### Phosphorus-doped crystals: calculated substitution energy, change in volume per atom and distance to the site's neighbours

The table lists the substitution energy, change in volume per atom and distance to the site's neighbours of 13 phosphorus-doped crystals, as calculated with PET-OMat-S in UPET 0.3.1.

| crystal | crystal structure | defect | substitution energy (eV) | change in volume (%) | mean distance to neighbours (Å) |
|---|---|---|---|---|---|
| Zr2InN | P6_3/mmc | P-doped, cell of 32 atoms | 1.7 | 2.991 | 2.4534 |
| Al4Te2SeS | Pm | P-doped, cell of 32 atoms | 1.4 | 0.605 | 2.3246 |
| SrAlSnH | P3m1 | P-doped, cell of 36 atoms | -0.6 | -2.058 | 2.4859 |
| Si3C | P-4m2 | P-doped, +1.2% biaxial strain in the (001) plane, cell of 32 atoms | -0.8 | -0.881 | 2.2659 |
| ScAl5N6 | C2/m | P-doped, cell of 36 atoms | 5.0 | 5.544 | 2.2914 |
| Si7Ge | Pm | P-doped, cell of 32 atoms | 0.0 | -0.574 | 2.3744 |
| Zn6Be2TeSeS6 | Pm | P-doped, cell of 32 atoms | 1.7 | 0.153 | 2.2801 |
| W2C | P-31m | P-doped, cell of 27 atoms | 2.3 | 3.681 | 2.3232 |
| Zn2GaAgSe4 | I-42m | P-doped, cell of 32 atoms | 1.2 | -0.822 | 2.3458 |
| Hf4C3N | Pm-3m | P-doped, cell of 32 atoms | 1.2 | 2.805 | 2.4490 |
| Si7Ge6Sn | R3m | P-doped, cell of 42 atoms | 0.3 | 0.011 | 2.4463 |
| Si3Sn | R3m | P-doped, cell of 28 atoms | 0.4 | -0.140 | 2.4271 |
| Ge3Sn | P6_3mc | P-doped, cell of 32 atoms | 0.3 | -0.212 | 2.5722 |

Crystals with a higher substitution energy tend to have a larger change in volume per atom as well. Against the trend, a higher substitution energy is found for P-doped Zn2GaAgSe4 than for P-doped Si7Ge6Sn (1.2 eV and 0.3 eV), whereas the change in volume per atom of P-doped Zn2GaAgSe4 is smaller: -0.822 %, compared with 0.011 %. A further exception is found for P-doped Zn6Be2TeSeS6 and P-doped Hf4C3N: the substitution energy of P-doped Zn6Be2TeSeS6 is higher (1.7 eV against 1.2 eV), yet its change in volume per atom is smaller (0.153 % against 2.805 %).